This entry collects minimum optical phonon frequency, maximum zone-centre phonon frequency without LO shift and volume per atom of 7 crystals that contain zirconium, each obtained with PET-OMat-S in UPET 0.3.1.

```
crystal,structure,min. optical phonon at Γ (cm⁻¹),"max. phonon at Γ, no LO shift (cm⁻¹)",volume per atom (Å³)
ZrSe,WC type,227,231.05,20.2
ZrVMo2,P2/m,133,257.32,16.6
ZrHfSi4,F222,129,352.58,16.5
ZrTaAl4Co6,Pmm2,111,355.05,13.0
ZrVCo4Si4,C2/m,98,516.05,13.0
ZrNbCN,P3m1,159,683.98,11.8
BaSrZr2O6,Fm-3m,-131,797.23,14.9
```

Among these crystals, the largest volume per atom belongs to ZrSe and the smallest volume per atom to ZrNbCN. Where the volume per atom is larger, the maximum zone-centre phonon frequency without LO shift is mostly lower. The tendency does not hold for BaSrZr2O6 and ZrTaAl4Co6. With a larger volume per atom (14.9 Å³ against 13.0 Å³), BaSrZr2O6 still has a higher maximum zone-centre phonon frequency without LO shift (797.23 cm⁻¹ against 355.05 cm⁻¹). Phonon frequencies below zero in this table are imaginary frequencies. Their presence means the structure is not stable in this form. Some of these crystals exist only on paper. Calculations of this kind leave open whether they can be made.